**Results for crystals of three elements: bulk modulus, mean nearest-neighbour distance, density and Young's modulus**

Listed here are bulk modulus, mean nearest-neighbour distance, density and Young's modulus for 10 crystals of three elements. They were obtained from calculations with VASP at the LDA level.

```
crystal      structure  bulk modulus (GPa)  mean nearest-neighbour distance (Å)  density (g/cm³)  Young's modulus (GPa)
Ba4Se3S5            P1               42.85                               2.5265              4.6                   34.9
TiMoSi2           Pmmm              186.08                               2.5356              6.0                  224.2
ScAlO3             R3c              203.34                               1.8980              4.2                  275.4
ScNiSb    half-Heusler              124.03                               2.5898              7.0                  190.6
Li2AgPd        Heusler               79.24                               2.5616              7.3                   58.5
TaNbN2            Pmm2              366.74                               2.1986             11.9                  610.4
ZrPtGe    half-Heusler              167.24                               2.6420             10.5                  175.1
MgZn3O4          P-43m              153.05                               1.9482              5.2                  114.6
YGa3N4           Pm-3m              195.58                               2.2105              6.8                  274.4
TiTaW2            Cmm2              233.97                               2.7006             15.6                  209.8
```

The Young's modulus and the bulk modulus broadly rise together: a higher Young's modulus usually comes with a higher bulk modulus. The tendency does not hold for YGa3N4 compared with TiTaW2. With a higher Young's modulus (274.4 GPa, against 209.8 GPa for TiTaW2), YGa3N4 has a lower bulk modulus, 195.58 GPa against 233.97 GPa.